**Calculated Debye temperature and elastic constant C33 for crystals that contain magnesium**

I ran 14 crystals that contain magnesium through GPAW 26.7.0 at the PBE level. The table gives their Debye temperature and elastic constant C33.

| crystal | structure | elastic Debye temperature (K) | C33 (GPa) |
|---|---|---|---|
| MgSiO3 | R3c | 957.91 | 360 |
| MgTiO3 | R3c | 682.71 | 247 |
| MgZn5O6 | P31m | 421.13 | 192 |
| MgZnF4 | P-42_1m | 475.84 | 180 |
| MgCdSn2O6 | R3 | 431.71 | 179 |
| MgSnS2 | P4/mmm | 348.48 | 130 |
| MgAl | R-3m | 438.41 | 104 |
| MgZnBeTe3 | P3m1 | 226.32 | 88 |
| MgS | wurtzite | 363.86 | 81 |
| MgCd3 | P-6m2 | 140.17 | 67 |
| MgHgTeSe | R3m | 157.45 | 64 |
| MgCdTe2 | P3m1 | 169.27 | 58 |
| MgCdTe2 | R3m | 171.73 | 57 |
| MgTe | wurtzite | 186.58 | 56 |

Elastic constant C33 and Debye temperature tend to go together. Where the elastic constant C33 is higher, the Debye temperature is usually higher too. Compare MgCd3 with MgTe. MgCd3 has a higher elastic constant C33 (67 GPa against 56 GPa). Its Debye temperature, though, is lower: 140.17 K against 186.58 K. There is a further exception in MgZn5O6 and MgAl. MgZn5O6 has the higher elastic constant C33 (192 GPa against 104 GPa), but its Debye temperature of 421.13 K is lower than the 438.41 K of MgAl. MgSiO3 has the highest elastic constant C33, at 360 GPa. MgTe has the lowest, at 56 GPa. One caveat: some of these crystals exist only on paper. Whether all of them can be made is not shown by these calculations.